This table collects calculated shear modulus and effective electron mass for 14 crystals that contain sulfur, obtained with PBEsol in Quantum ESPRESSO.

```
crystal    structure  shear modulus (GPa)  electron mass (mₑ)
Na2YS2F         Cmmm                 27.6               0.396
NaBiS2          R-3m                 26.2               0.234
PtS         P4_2/mmc                 33.9               1.106
AlInS3      P6_3/mmc                 32.8               0.144
FeSeS       P2_12_12                116.1               1.410
Ba2TeS        P4/mmm                 21.2               0.353
NaLiS         P4/nmm                 25.0               0.308
Zn4TeSe2S         Pm                 27.5               0.113
Al4SeC2S         I-4                 63.7               0.308
Sc2SeSO       P6_3mc                 46.0               0.452
FeS2            Pnnm                140.1               1.471
BaSeS             Cc                 12.4               0.263
Cd6Te5S         P31m                 14.0               0.063
Ca2TeS        P4/mmm                 31.3               0.310
```

Crystals with a higher shear modulus mostly have a larger effective electron mass as well. Compared with Ba2TeS, AlInS3 has a higher shear modulus (32.8 GPa against 21.2 GPa) but a smaller effective electron mass (0.144 mₑ against 0.353 mₑ), which runs against the trend. The largest effective electron mass belongs to FeS2, at 1.471 mₑ, while Cd6Te5S has the smallest, at 0.063 mₑ.